For 8 crystals of space group Cmme that contain oxygen, band gap, volume per atom and lattice parameter c were calculated with PBE in CP2K 2026.2. The table sums up what came out.

```
crystal  band gap (eV)  volume per atom (Å³)  c (Å)
LiCuO            1.060                  12.8   4.44
InCuO            0.000                  19.1   4.52
InAgO            0.000                  20.9   4.55
Y3TaO7           1.974                  13.1   5.36
Pb2ClOF          2.558                  22.2   5.90
Cd2ClOF          0.962                  23.7   6.01
Ba2ClOF          3.168                  27.1   6.25
InHgO            0.000                  24.1   6.59
```

- Sorting by lattice parameter c mostly sorts by volume per atom as well: crystals with a larger lattice parameter c generally show a larger volume per atom.
- Compare Y3TaO7 with InCuO: Y3TaO7 has the larger lattice parameter c, 5.36 Å against 4.52 Å, and still its volume per atom is smaller, 13.1 Å³ against 19.1 Å³.
- The lattice parameter c hardly differs between LiCuO (4.44 Å) and InCuO (4.52 Å), while the volume per atom clearly does (12.8 Å³ and 19.1 Å³).
- For lattice parameter c, the mean is 6.05 Å across the 3 crystals that contain chlorine and 5.09 Å across the others.

Keep in mind that PBE tends to give band gaps below the measured values.